For 7 crystals that contain silicon, we calculated the volume per atom and effective electron mass with PBEsol, running GPAW 26.7.0. Here is what came out. Unlike the other columns, the mean atomic mass comes straight from the formula rather than from the calculations.

```
crystal                volume per atom (Å³)  mean atomic mass (u)  electron mass (mₑ)
Ti4PdPt3Si2Sn2 (Cmm2)                  17.9                    98               1.255
ScInSi2O7 (C2)                         11.8                    30               0.516
SiCO4 (Imm2)                           12.4                    17               0.687
NbInSiGeO8 (I-4m2)                     11.1                    36               1.320
Sr2Ca2SiGe (Pmn2_1)                    29.6                    59               0.198
SiGe2PbN4O2 (P1)                       14.7                    47               0.428
Si3GeSn2N8 (Pm)                        12.5                    36               0.336
```

The volume per atom is largest for Sr2Ca2SiGe and smallest for NbInSiGeO8, with values of 29.6 Å³ and 11.1 Å³. As a rough rule here, the larger the volume per atom, the higher the mean atomic mass. Compare SiCO4 with NbInSiGeO8. The volume per atom is larger for SiCO4 (12.4 Å³ against 11.1 Å³), but the mean atomic mass of SiCO4 is lower (17 u against 36 u).